**On the minimum direct gap, ionisation energy and electron affinity of films that contain chlorine**

Calculations with GPAW 26.7.0 at the LDA level furnish the minimum direct gap, ionisation energy and electron affinity of the 10 films that contain chlorine collected in the following table. All structures had been relaxed beforehand at the PBE level.

\begin{tabular}{lrrrrr}
\hline
crystal & crystal structure & film & minimum direct gap (eV) & ionisation energy (eV) & electron affinity (eV) \\
\hline
BaCl2(111) & fluorite & 4.3 Å & 5.0 & 7.1 & 2.243 \\
RbLaCl4(11-20) & R-3m & 10.2 Å & 3.9 & 7.0 & 3.204 \\
Rb2TiCl6(111) & Fm-3m & 17.7 Å & 2.1 & 6.9 & 4.782 \\
BaClF(100) & P4/nmm & 11.1 Å & 4.9 & 6.4 & 1.445 \\
KNaCl2(11-20) & R-3m & 10.6 Å & 4.1 & 6.2 & 2.077 \\
BiSeCl(010) & Pnma & 6.2 Å & 1.4 & 6.0 & 4.591 \\
InAuAsCl(100) & Pmn2\_1 & 8.1 Å & 0.8 & 5.8 & 5.234 \\
CuCl(11-20) & wurtzite & 7.7 Å & 1.4 & 5.4 & 4.047 \\
Cd2AsCl(11-20) & P3m1 & 9.0 Å & 0.6 & 5.4 & 4.760 \\
Rb5H4Cl(001) & I4/mmm & 12.4 Å & 2.5 & 3.8 & 1.256 \\
\hline
\end{tabular}

The minimum direct gap ranges from 0.6 eV for Cd2AsCl(11-20) to 5.0 eV for BaCl2(111). There is a general tendency for the electron affinity to be smaller in those crystals whose minimum direct gap is larger. Compare BaCl2(111) with Rb5H4Cl(001). With 5.0 eV against 2.5 eV, BaCl2(111) has a larger minimum direct gap, yet its electron affinity of 2.243 eV is larger than the 1.256 eV of Rb5H4Cl(001).